For 8 crystals of space group P4/nmm, the Young's modulus and lattice parameter a given below were calculated with r2SCAN, using GPAW.

| crystal | Young's modulus (GPa) | a (Å) |
|---|---|---|
| CsLiBr2 | 17.8 | 5.194 |
| KNaSe | 28.4 | 5.100 |
| CsLiCl2 | 21.8 | 4.904 |
| KMnAs | 50.8 | 4.350 |
| NaTiAs | 62.5 | 4.187 |
| NaCuSe | 60.0 | 4.061 |
| NaCuS | 74.0 | 3.890 |
| CoSiGe | 147.2 | 3.840 |

A larger lattice parameter a tends to accompany a lower Young's modulus, though not in every case. KNaSe and CsLiCl2 are one exception. KNaSe has the larger lattice parameter a of the two, 5.100 Å compared with 4.904 Å, while its Young's modulus, 28.4 GPa, is higher than that of CsLiCl2, 21.8 GPa. Although their lattice parameter a is almost equal, 3.890 Å for NaCuS and 3.840 Å for CoSiGe, the two differ clearly in Young's modulus: 74.0 GPa against 147.2 GPa. The Young's modulus ranges from 17.8 GPa for CsLiBr2 to 147.2 GPa for CoSiGe.